## Crystals of two elements, computed formation energy and maximum zone-centre phonon frequency without LO shift

For 12 crystals of two elements, the formation energy and maximum zone-centre phonon frequency without LO shift were calculated with r2SCAN using the unnamed plane-wave code. The results are collected in the following table.

```
crystal             formation energy (eV/atom)  max. phonon at Γ, no LO shift (cm⁻¹)
MgH2 (Pbcn)                              -0.26                                1493.1
Ga2O3 (R-3c)                             -2.07                                 699.7
Al5Cu (P2/m)                             -0.02                                 359.6
V3As (Pm-3n)                             -0.53                                 323.8
OsRe3 (Pm-3n)                             0.20                                 254.0
ThNi2 (P6/mmm)                           -0.37                                 233.7
RuSn2 (I4/mcm)                           -0.09                                 229.2
InAs (wurtzite)                          -0.39                                 212.1
NbPt3 (Cu3Au type)                       -0.56                                 165.2
EuSn3 (Cu3Au type)                       -0.47                                 129.0
ReW (CsCl type)                           0.07                                  87.4
Pb2Bi (P6/mmm)                            0.13                                  73.7
```

The table does not suggest any clear connection between the formation energy and the maximum zone-centre phonon frequency without LO shift. MgH2 shows the highest maximum zone-centre phonon frequency without LO shift, 1493.1 cm⁻¹, whereas Pb2Bi shows the lowest, 73.7 cm⁻¹.